The values of degree of spin polarisation near the Fermi level and maximum atomic spin moment below were calculated, not measured. They cover 8 crystals of space group Cmmm that contain iron and were obtained with WC in FLEUR MaX-R8.1. Structure relaxation was done separately, with PBEsol. The mean atomic mass column is derived from the formula alone.

| crystal | mean atomic mass (u) | degree of spin polarisation (%) | max. spin moment of an atom (μB) |
|---|---|---|---|
| Fe3Co | 56.6 | 1.18 | 2.394 |
| Fe7Ni | 56.2 | 20.49 | 2.326 |
| Fe2Ni2Pt3Rh | 114.7 | 26.63 | 3.076 |
| MnFe2Ni2Pt3 | 108.7 | 28.43 | 3.146 |
| Al3Fe5 | 45.0 | 35.47 | 1.978 |
| Fe2CoNi2Pt3 | 109.2 | 38.25 | 2.989 |
| FeCo | 57.4 | 60.05 | 2.570 |
| Fe4Co3Ni | 57.4 | 70.60 | 2.689 |

The maximum atomic spin moment ranges from 1.978 μB for Al3Fe5 to 3.146 μB for MnFe2Ni2Pt3. As a tendency, a higher mean atomic mass goes with a larger maximum atomic spin moment. Fe2Ni2Pt3Rh and MnFe2Ni2Pt3 go against the tendency. The mean atomic mass is higher for Fe2Ni2Pt3Rh, at 114.7 u against 108.7 u. Its maximum atomic spin moment is still smaller, at 3.076 μB against 3.146 μB. The mean maximum atomic spin moment is 3.070 μB among the 3 crystals that contain platinum. It is 2.391 μB among the others.